For 9 crystals that contain germanium, the minimum direct gaps were calculated with r2SCAN, using GPAW. The results are gathered in the table below. These calculations start from structures that had been relaxed with PBE, not with the method used for the values themselves. The mean atomic mass follows from the formula alone, so it is not among the calculated results.

```json
[
  {"crystal": "Mg2GeSnO6", "structure": "R3", "minimum direct gap (eV)": 3.759, "mean atomic mass (u)": 33.6},
  {"crystal": "CsRbGeF6", "structure": "F-43m", "minimum direct gap (eV)": 6.786, "mean atomic mass (u)": 45.0},
  {"crystal": "GeSn3O8", "structure": "C2/m", "minimum direct gap (eV)": 1.275, "mean atomic mass (u)": 46.4},
  {"crystal": "GeSnO3", "structure": "Amm2", "minimum direct gap (eV)": 2.741, "mean atomic mass (u)": 47.9},
  {"crystal": "HfIn2GeO7", "structure": "Cm", "minimum direct gap (eV)": 2.962, "mean atomic mass (u)": 53.9},
  {"crystal": "SiGe7", "structure": "P-43m", "minimum direct gap (eV)": 0.408, "mean atomic mass (u)": 67.1},
  {"crystal": "Sc2GeTe3Se", "structure": "Imm2", "minimum direct gap (eV)": 0.685, "mean atomic mass (u)": 89.2},
  {"crystal": "GeTe", "structure": "rock salt", "minimum direct gap (eV)": 0.260, "mean atomic mass (u)": 100.1},
  {"crystal": "GeSn2Te3", "structure": "P-3m1", "minimum direct gap (eV)": 0.238, "mean atomic mass (u)": 115.5}
]
```

- The minimum direct gap of CsRbGeF6, 6.786 eV, is the largest in the table, while that of GeSn2Te3, 0.238 eV, is the smallest.
- If we compare the mean atomic mass with the minimum direct gap, we see a general tendency for a higher mean atomic mass to come with a smaller minimum direct gap.
- An exception is HfIn2GeO7. Its mean atomic mass (53.9 u) is higher than that of GeSn3O8 (46.4 u), while its minimum direct gap (2.962 eV) is larger than that of GeSn3O8 (1.275 eV).
- The 3 crystals that contain tellurium have a mean minimum direct gap of 0.394 eV, while the others average 2.989 eV.